## Calculated band gaps for crystals that contain gallium

For 16 crystals that contain gallium we calculated the band gaps with PBE+SOC, using SIESTA, and the results are collected in the table below. The geometries used here come from earlier relaxations with PBE. The mean atomic mass is not a result of the calculations but follows directly from the formula.

```
crystal     structure  mean atomic mass (u)  band gap (eV)
YGaN2          P4/mmm                  46.7           0.00
GaInN2         P4/mmm                  53.1           0.00
AlGaInBSb4         Cm                  88.7           0.00
GaBPN              Pm                  31.4           0.00
Sc2AlGaAs4     P4/mmm                  60.8           0.00
Sc2AlGaSb4     P4/mmm                  84.2           0.00
GaInAsP          P3m1                  72.6           0.00
GaSbN2           P3m1                  54.9           0.15
GaB3P4          P-43m                  28.3           0.41
YGaN2            P3m1                  46.7           0.85
GaAlP2            R3m                  39.7           1.57
ScGaN2           P3m1                  35.7           2.07
AlGa3O6            Cm                  33.2           2.34
YScGa4N6           Cm                  41.4           2.64
GaAlN2         Pmn2_1                  31.2           2.84
KGaF4           I-4m2                  30.8           5.13
```

- Although the mean atomic mass is almost identical for GaBPN (31.4 u) and KGaF4 (30.8 u), the band gap is 0.00 eV for the former and 5.13 eV for the latter.
- As a rule, though not in every case, the crystals with a higher mean atomic mass are those with a smaller band gap.
- YGaN2 (P3m1) and GaBPN run against this tendency. Although the mean atomic mass of YGaN2 (P3m1) is higher, 46.7 u as against 31.4 u, its band gap (0.85 eV) is larger than that of GaBPN (0.00 eV).
- YScGa4N6 and GaB3P4 also go against the tendency: YScGa4N6 has the higher mean atomic mass (41.4 u against 28.3 u), yet its band gap is larger than that of GaB3P4 (2.64 eV against 0.41 eV).
- Averaged over the 3 crystals that contain indium, the band gap is 0.00 eV, whereas the remaining crystals average 1.38 eV.